Given below are net spin moment per atom and density of states near the Fermi level of 8 crystals that contain tellurium, as calculated with PBE using GPAW 26.7.0. Relaxation of the structures was done earlier, with PBEsol, a different method. The mean atomic mass is given by the chemical formula alone and was not calculated.

| crystal | structure | net moment per atom (μB) | DOS within 0.2 eV of the Fermi level (states/eV per atom) | mean atomic mass (u) |
|---|---|---|---|---|
| CrTlTe2 | P4/mmm | 1.04 | 0.458 | 128 |
| NaNiTe2 | C2/c | 0.05 | 0.748 | 84 |
| CaMn2Te3 | P-3m1 | 1.62 | 0.324 | 89 |
| VPtTe4 | P2/m | 0.27 | 0.572 | 126 |
| VBiTe4 | C2/m | 0.22 | 0.831 | 128 |
| GaIn2FeTe6 | P-6m2 | 0.26 | 0.598 | 112 |
| TaVTe4 | P2/m | 0.22 | 0.559 | 124 |
| RbMnTe2 | I-4m2 | 1.00 | 0.408 | 99 |

The net spin moment per atom ranges from 0.05 μB for NaNiTe2 to 1.62 μB for CaMn2Te3. A tendency is seen: as the density of states near the Fermi level rises, the net spin moment per atom mostly falls.

Compare GaIn2FeTe6 (density of states near the Fermi level 0.598 states/eV per atom, net spin moment per atom 0.26 μB) with TaVTe4 (density of states near the Fermi level 0.559 states/eV per atom, net spin moment per atom 0.22 μB). GaIn2FeTe6 has the higher density of states near the Fermi level, yet the larger net spin moment per atom. Averaged over the 3 crystals that contain vanadium, the net spin moment per atom is 0.24 μB. Over the remaining crystals it is 0.79 μB.